## Density, minimum direct gap and mean nearest-neighbour distance for crystals that contain tellurium

The calculations covered 9 crystals that contain tellurium. They were done in VASP with RPBE+D3. The table records the density, minimum direct gap and mean nearest-neighbour distance for each.

```
crystal          structure  density (g/cm³)  minimum direct gap (eV)  mean nearest-neighbour distance (Å)
BiSbTe2Se              R3m              6.8                     0.48                                 3.00
BiSbTeSe2              R3m              6.7                     0.54                                 2.93
Cd3HgTe4             P-43m              6.1                     0.34                                 2.85
CdTe              wurtzite              5.6                     0.81                                 2.85
Li2Te         antifluorite              3.5                     3.44                                 2.79
MgZn2CdTe4              Pm              5.1                     1.13                                 2.71
Al2TeSe                R3m              3.8                     1.29                                 2.56
Mg2Zn4Te3Se3          P3m1              4.7                     0.80                                 2.55
Ga2TeSe                R3m              5.1                     0.41                                 2.53
```

The density ranged from 3.5 g/cm³ for Li2Te to 6.8 g/cm³ for BiSbTe2Se. A higher density generally went with a larger mean nearest-neighbour distance. This was a tendency, not a strict rule. Compare Ga2TeSe with Li2Te. The density of Ga2TeSe was 5.1 g/cm³, that of Li2Te was 3.5 g/cm³. The mean nearest-neighbour distance came to 2.53 Å and 2.79 Å. So the mean nearest-neighbour distance of Ga2TeSe was smaller, against the tendency.